PBE+rVV10L calculations in VASP gave the density and volume per atom listed here for 11 crystals of three elements. The mean atomic mass came from the formula, not from the calculations.

| crystal | density (g/cm³) | mean atomic mass (u) | volume per atom (Å³) |
|---|---|---|---|
| GaIn2Sb3 (Imm2) | 5.47 | 111 | 33.61 |
| SrTlHg2 (Heusler) | 10.25 | 173 | 28.07 |
| GaInSb2 (C222) | 6.90 | 107 | 25.77 |
| Sn2SeS (P2_1/m) | 5.62 | 87 | 25.73 |
| HfMoSe4 (P4/mmm) | 7.49 | 98 | 21.81 |
| HfVSe4 (P4/mmm) | 6.97 | 91 | 21.65 |
| Ti2AlAg (P3m1) | 5.68 | 58 | 16.85 |
| CaHF (half-Heusler) | 2.46 | 20 | 13.50 |
| Zr4C3N (R-3m) | 6.74 | 52 | 12.78 |
| Sc2AlN3 (P-3m1) | 4.21 | 26 | 10.44 |
| MgH2O2 (P-3m1) | 2.40 | 12 | 8.09 |

On the whole, a higher density went with a higher mean atomic mass in this table. Against this tendency, HfVSe4 had a higher density than GaIn2Sb3 (6.97 g/cm³ and 5.47 g/cm³) but a lower mean atomic mass (91 u and 111 u).

Compared with HfVSe4, the crystal GaIn2Sb3 had the heavier atoms and still the lower density. This followed from density being mean atomic mass over volume per atom: the atoms of GaIn2Sb3 took up 33.61 Å³ each and those of HfVSe4 21.65 Å³. The highest density was found for SrTlHg2, at 10.25 g/cm³. The lowest density was that of MgH2O2, at 2.40 g/cm³.